Results for crystals that contain phosphorus: maximum zone-centre phonon frequency without LO shift, formation energy, mean nearest-neighbour distance and elastic constant C33

This table contains calculated values of maximum zone-centre phonon frequency without LO shift, formation energy, mean nearest-neighbour distance and elastic constant C33 for 9 crystals that contain phosphorus. The calculations used PET-OMat-S and were carried out in UPET.

```
crystal            max. phonon at Γ, no LO shift (cm⁻¹)  formation energy (eV/atom)  mean nearest-neighbour distance (Å)  C33 (GPa)
SrAg4SbP (R3m)                                   200.37                      −0.276                                2.786       80.7
Ga2In3P5 (R3m)                                   353.09                      −0.275                                2.469      133.3
Li2MnCoP2 (P-4m2)                                400.88                      −0.684                                2.355      105.5
Ta3Nb5P8 (P3m1)                                  405.17                      −0.965                                2.548      438.6
Ta2VP3 (P-6)                                     408.74                      −0.281                                2.419      257.5
CaLiGaP2 (I-4m2)                                 445.08                      −0.723                                2.602      109.5
CuSiP2 (I-42d)                                   447.32                      −0.139                                2.272      110.5
MgSi2GeP4 (I-4)                                  463.19                      −0.164                                2.341       52.3
Ga3BSbP3 (P3m1)                                  571.15                      −0.019                                2.316      175.4
```

Elastic constant C33 ranges from 52.3 GPa for MgSi2GeP4 to 438.6 GPa for Ta3Nb5P8. In this set of crystals, elastic constant C33 shows no clear dependence on formation energy. The formation energy is almost equal for SrAg4SbP (−0.276 eV/atom) and Ta2VP3 (−0.281 eV/atom). The elastic constant C33, however, differs clearly: 80.7 GPa against 257.5 GPa.